For 11 crystals that contain oxygen, the bulk modulus and band gap were calculated with PBE+D3(BJ), using VASP 6.6.1. The results are collected in the table that follows.

<table>
<tr><th>crystal</th><th>bulk modulus (GPa)</th><th>band gap (eV)</th></tr>
<tr><td>AlClO (Pmmn)</td><td>48.84</td><td>5.8</td></tr>
<tr><td>Si2CO2 (I-4m2)</td><td>74.07</td><td>2.7</td></tr>
<tr><td>WO2 (R3m)</td><td>110.39</td><td>1.1</td></tr>
<tr><td>CaCdH4O4 (P2/m)</td><td>44.05</td><td>2.7</td></tr>
<tr><td>WO2 (rutile)</td><td>299.08</td><td>0.0</td></tr>
<tr><td>Bi2Se2O (P4/nmm)</td><td>63.60</td><td>0.8</td></tr>
<tr><td>CoAg2GeO4 (P-3m1)</td><td>71.28</td><td>0.0</td></tr>
<tr><td>AlHO2 (Pnma)</td><td>156.25</td><td>5.9</td></tr>
<tr><td>AlHO2 (Pnnm)</td><td>217.35</td><td>6.1</td></tr>
<tr><td>MgPbO2 (P4mm)</td><td>37.57</td><td>1.7</td></tr>
<tr><td>Sr2CaPbO (P4/mmm)</td><td>48.25</td><td>0.0</td></tr>
</table>

The bulk modulus does not appear to follow the band gap in any recognisable way here. The bulk modulus ranges from 37.57 GPa for MgPbO2 to 299.08 GPa for WO2 (rutile). Although their band gaps are almost equal (5.8 eV for AlClO, 5.9 eV for AlHO2 (Pnma)), the two differ markedly in bulk modulus, at 48.84 GPa and 156.25 GPa. As a rule, PBE+D3(BJ) yields band gaps that are somewhat smaller than the measured values. These calculations do not reveal whether each crystal can be made in practice. Some of the structures considered here are purely hypothetical.